## Computed minimum direct gap, density and lattice parameter a for crystals with the zinc-blende structure

The table holds 12 crystals with the zinc-blende structure. It lists their minimum direct gap, density and lattice parameter a. SIESTA 5.4.2 was used to compute these with PW91. Mean atomic mass is taken from the formula. It is not part of the computed results.

```
crystal  minimum direct gap (eV)  density (g/cm³)  mean atomic mass (u)   a (Å)
MgTe                       2.411              3.6                  76.0  6.5345
AlSb                       1.292              4.0                  74.4  6.2518
CdSe                       0.582              5.4                  95.7  6.1616
SiSn                       0.327              4.3                  73.4  6.0981
CdS                        1.154              4.7                  72.2  5.8958
TiGe                       0.279              4.0                  60.2  5.8552
GaP                        1.541              3.9                  50.3  5.5378
ZnS                        2.160              4.0                  48.7  5.4686
MgO                        3.380              2.7                  20.2  4.6307
ZnO                        0.838              5.5                  40.7  4.6157
AlN                        4.173              3.2                  20.5  4.4093
SiC                        4.549              3.1                  20.0  4.4037
```

Crystals with a higher mean atomic mass mostly have a larger lattice parameter a as well. This is a tendency, not a strict rule. An exception: CdSe has a mean atomic mass of 95.7 u, above the 76.0 u of MgTe. Its lattice parameter a, 6.1616 Å, is smaller than the 6.5345 Å of MgTe. The lattice parameter a ranges from 4.4037 Å to 6.5345 Å. The low end is SiC. The high end is MgTe.